The table lists minimum direct gaps for 8 crystals that contain sulfur, calculated with PBEsol in Quantum ESPRESSO 7.5. The calculations do not produce the mean atomic mass. The formula determines it.

```
crystal    structure  mean atomic mass (u)  minimum direct gap (eV)
LiBeAgS2       I-4m2                 37.59                     2.30
Mg4Ta2S9       P-3c1                 49.84                     1.00
Zn5SeS4          R3m                 53.41                     1.55
CsTlP2S6        Imm2                 59.16                     1.65
NaTaS3           R3c                 60.02                     0.79
Zn4TeSeS2      P-4m2                 66.53                     0.96
Cd4SeS3           Pm                 78.10                     0.82
Cd4TeS3        P-4m2                 84.18                     0.46
```

The minimum direct gap ranges from 0.46 eV for Cd4TeS3 to 2.30 eV for LiBeAgS2. A higher mean atomic mass mostly comes with a smaller minimum direct gap. Not every pair follows the rule. The mean atomic mass of CsTlP2S6 is higher than that of Mg4Ta2S9, 59.16 u against 49.84 u, yet its minimum direct gap, 1.65 eV, is larger than that of Mg4Ta2S9, 1.00 eV. The crystals CsTlP2S6 and NaTaS3 have nearly the same mean atomic mass, 59.16 u and 60.02 u, but clearly different minimum direct gaps, 1.65 eV and 0.79 eV.